## Calculated entropy at 298 K, heat capacity at 300 K and bulk modulus of crystals of space group C2

In this section we turn to 8 crystals of space group C2, whose entropy at 298 K, heat capacity at 300 K and bulk modulus were calculated with PBEsol using VASP and are set out in the table below.

```
crystal    entropy at 298 K (J/(K·mol of atoms))  isobaric heat capacity at 300 K (J/(K·mol of atoms))  bulk modulus (GPa)
TeSe                                        44.9                                                 24.74               32.37
LaYNb2O8                                    19.7                                                 19.54              142.52
YScSi2O7                                    15.9                                                 17.04              150.63
ScInSi2O7                                   16.1                                                 17.04              163.93
Ta4As3P                                     28.8                                                 22.97              198.24
TaNb3P4                                     21.8                                                 21.45              207.77
Ta4AsP3                                     25.8                                                 22.13              212.51
Ta3NbP4                                     23.4                                                 21.58              215.94
```

The bulk moduli range from 32.37 GPa for TeSe up to 215.94 GPa for Ta3NbP4. No clear connection between the bulk modulus and the entropy at 298 K can be made out in this table. The 4 crystals that contain tantalum have a mean bulk modulus of 208.62 GPa, whereas the others average 122.36 GPa.

It should be kept in mind that such calculations say nothing about whether every one of these crystals can be made. Some exist only on paper.